Point defects in crystals that contain tellurium: maximum gap near the Fermi level, defect formation energy and maximum shift of a host atom

Below are the maximum gap near the Fermi level, defect formation energy and maximum shift of a host atom of 13 point defects in crystals that contain tellurium. All values come from calculations with rev-vdW-DF2 in VASP 6.6.1.

```
crystal      crystal structure                                                defect  max. gap near the Fermi level (eV)  defect formation energy (eV)  max. shift of a host atom (Å)
Mo2Te3Se                  P3m1                     Te interstitial, cell of 25 atoms                                0.43                           3.5                           2.95
ScGe2SbTe5                P3m1  Te vacancy (next to 3 Ge and 3 Sc), cell of 35 atoms                                0.52                           2.8                           0.55
Al2Te3                      R3            Te vacancy (site 1 of 4), cell of 29 atoms                                0.67                           0.7                           0.55
SnPb4Te2S3                 R3m            Pb vacancy (site 1 of 4), cell of 29 atoms                                0.43                           1.8                           0.46
Ga8Te2Se3S3                 P1            Te vacancy (site 2 of 2), cell of 31 atoms                                0.25                           1.5                           0.39
MoTeSe                   P-3m1                      F interstitial, cell of 25 atoms                                0.22                          -0.7                           0.19
W2TeSe2S                  P3m1                          Te vacancy, cell of 23 atoms                                0.53                           1.7                           0.16
GeBi2Sb2Te7               P3m1            Sb vacancy (site 1 of 2), cell of 35 atoms                                0.38                           2.1                           0.16
GeBiSbTe4                  R3m                   Te-on-Bi antisite, cell of 28 atoms                                0.22                           1.1                           0.14
Ge2Sb2Te5                P-3m1    Sb-on-Te antisite (next to 6 Ge), cell of 36 atoms                                0.24                           0.7                           0.08
Sb4Te2Se3S                  Cm     Te-on-Se antisite (site 1 of 3), cell of 30 atoms                                0.27                           0.3                           0.07
WMoTe2S2                 P-6m2                      H interstitial, cell of 25 atoms                                0.37                           0.2                           0.04
WTeSe                    P-6m2                   Se-on-Te antisite, cell of 24 atoms                                0.69                          -0.8                           0.04
```

On average, the maximum gap near the Fermi level is 0.53 eV for the 3 crystals that contain tungsten and 0.36 eV for the rest. In this table, the maximum shift of a host atom and the maximum gap near the Fermi level show no clear relation. For the defects, which are neutral, the energies assume that atoms are exchanged with the pure elements.